This table gives calculated density of states near the Fermi level and maximum atomic spin moment for 18 films with (110) faces. The calculations used WC and were run in FLEUR. Before these calculations, all structures had been relaxed using PBEsol.

| crystal | crystal structure | film | DOS within 0.2 eV of the Fermi level (states/eV per atom) | max. spin moment of an atom (μB) |
|---|---|---|---|---|
| CoSi(110) | CsCl type | 11.7 Å | 0.6 | 0.58 |
| Ni5Pd3Pt2(110) | – | 9 Å, Pt at the surface | 1.6 | 0.83 |
| FeRu2Sn(110) | Heusler | 4.3 Å | 1.4 | 2.54 |
| MnAlCdCu(110) | P4mm | 8.0 Å | 0.6 | 3.29 |
| AlCo3Pt2(110) | – | 11 Å, Al at the surface | 1.3 | 1.74 |
| FePt(110) | – | 8 Å, Fe at the surface | 1.1 | 3.09 |
| VPtSi(110) | – | 8 Å, Si at the surface | 0.9 | 1.48 |
| LaCeMg2(110) | Heusler | 5.4 Å | 2.7 | 0.81 |
| FeCo2Pt(110) | – | 8 Å, Pt at the surface | 1.1 | 2.73 |
| FeCoPt2(110) | – | 8 Å, Co at the surface | 1.1 | 2.95 |
| Al2CoAg(110) | – | 8 Å, Al at the surface | 0.5 | 0.10 |
| FeNiPt2(110) | – | 8 Å, Ni at the surface | 0.9 | 3.06 |
| Ni2AgAu(110) | – | 8 Å, Au at the surface | 1.4 | 0.47 |
| Eu2TeS(110) | P4/mmm | 6.1 Å | 2.5 | 6.83 |
| Fe2NiPt(110) | Pmmm | 6.4 Å | 0.9 | 2.84 |
| NiCu(110) | P4/mmm | 7.0 Å | 1.1 | 0.72 |
| Mn2AlCu(110) | Pmmm | 8.6 Å | 0.8 | 3.13 |
| Mn2Fe5Co3(110) | – | 10 Å, Mn at the surface | 0.9 | 2.84 |

Of the crystals listed, Eu2TeS(110) has the largest maximum atomic spin moment, at 6.83 μB, and Al2CoAg(110) has the smallest, at 0.10 μB. The density of states near the Fermi level and the maximum atomic spin moment of these crystals show no evident connection.